Calculations with PBE, performed in VASP, provide the change in volume per atom and distance to the site's neighbours of the 10 point defects in crystals that contain phosphorus shown below.

```
crystal     crystal structure                                                              defect  change in volume (%)  mean distance to neighbours (Å)
Al4SbAs2P                P3m1                                          Ge-doped, cell of 32 atoms                   0.6                            2.455
Al4PN3                     Pm  C-doped, +1.5% biaxial strain in the (001) plane, cell of 32 atoms                   0.9                            1.972
MoP2                   Cmc2_1                                          Se-doped, cell of 36 atoms                   0.8                            2.283
Ta2Nb2AsP3                 Cm                                                              25% Hf                   1.5                            2.605
FePCl                  Pmn2_1                                                             12.5% S                  -2.8                            2.321
AlInP2                  P-4m2                                                              25% Ge                   3.5                            2.585
AlGa2P3                  C2/m                                                             16.7% C                  -8.7                            2.036
CuSi2P3                  P3m1                                          As-doped, cell of 24 atoms                   1.4                            2.429
Ga3In4As6P                R3m                                                              25% Pb                   3.3                            2.816
Al3InAs3P                 R3m                                          Sb-doped, cell of 48 atoms                   1.1                            2.644
```

A larger change in volume per atom tends to go with a larger distance to the site's neighbours, although the relation is not strict. Compared with FePCl with 12.5% S, C-doped Al4PN3 has a larger change in volume per atom (0.9 % versus -2.8 %) but a smaller distance to the site's neighbours (1.972 Å versus 2.321 Å), contrary to the general pattern. Separating the 3 crystals that contain indium from the rest gives mean distance to the site's neighbours values of 2.682 Å and 2.300 Å respectively.